**Calculated minimum optical phonon frequency and elastic constant C11 for crystals that contain titanium**

Below are 10 crystals that contain titanium. Their minimum optical phonon frequency and elastic constant C11 come from MACE-MPA-0 calculations carried out in MACE.

```
crystal,structure,min. optical phonon at Γ (cm⁻¹),C11 (GPa)
Mg2TiGeS6,R3,69.91,99.97
Ti5Cu3,P4/mmm,78.07,176.62
Ti4O,Pm-3m,85.42,179.46
Ti4Pd3Ir,P4/mmm,-87.75,187.20
Ti2InB,P6_3/mmc,59.60,192.14
TiAlCoRh,P4mm,145.33,256.65
YTiSO6,P312,124.48,256.99
KLaTi2O6,P4/mmm,-73.35,307.51
Ti3V3Al2C4,P3m1,77.12,376.09
HfTi4Cr2N7,R3m,72.65,398.05
```

The elastic constant C11 and the minimum optical phonon frequency vary here without a clear connection. The highest elastic constant C11 belongs to HfTi4Cr2N7, at 398.05 GPa. The lowest belongs to Mg2TiGeS6, at 99.97 GPa. Read the negative entries in the frequency table as imaginary frequencies. They mean the structure is not stable in the form shown.